Here are 8 films with (100) faces that contain oxygen, each with its band gap, electron affinity and ionisation energy as calculated using revPBE in SIESTA 5.4.2. The structures used here come from an earlier relaxation with PBEsol, a different method from the one used for the values.

```
crystal       crystal structure                     film  band gap (eV)  electron affinity (eV)  ionisation energy (eV)
HfO2(100)              P4_2/nmc                    7.1 Å           3.84                    1.69                     5.5
Mg2CdO3(100)               C2/m                    6.6 Å           1.80                    2.61                     4.4
HfSiO4(100)              P4/nbm                    5.0 Å           4.60                    2.65                     7.2
ZrO2(100)                P2_1/c                    5.1 Å           3.40                    3.59                     7.0
BaScIO2(100)               Cmcm                   12.1 Å           1.84                    3.80                     5.6
InHO2(100)               Pmn2_1                    9.9 Å           1.80                    4.47                     6.3
Zr2SeO3(100)                  –  10 Å, Se at the surface           0.74                    4.86                     5.6
Zr2SO3(100)                   –   10 Å, S at the surface           1.42                    4.98                     6.4
```

The band gap and the electron affinity pull in opposite directions for most of these crystals, a larger band gap generally coming with a smaller electron affinity. One pair that breaks the pattern is ZrO2(100) and Mg2CdO3(100). Although ZrO2(100) has a larger band gap (3.40 eV, compared with 1.80 eV for Mg2CdO3(100)), its electron affinity is larger (3.59 eV, compared with 2.61 eV). The band gap spans the range from 0.74 eV for Zr2SeO3(100) to 4.60 eV for HfSiO4(100).